For each of 8 crystals that contain selenium, the density of states near the Fermi level and density were calculated with r2SCAN in GPAW 26.7.0 and entered in the table below.

```
crystal	structure	DOS within 0.2 eV of the Fermi level (states/eV per atom)	density (g/cm³)
RbSr3AsSe2	P4/mmm	0.19	3.72
SrGeSe3	cubic perovskite	0.51	5.09
TaNbSe8	P422	0.24	6.59
Cd2TeSe	P4/nmm	0.22	7.01
TlCu2Se2	I4/mmm	0.47	7.64
Au3AsSe4	I-42m	0.35	7.91
GaHgSe2	R-3m	0.19	8.13
AgAu3Se2	R-3m	0.45	11.46
```

No clear relation between the density of states near the Fermi level and the density appears in this table.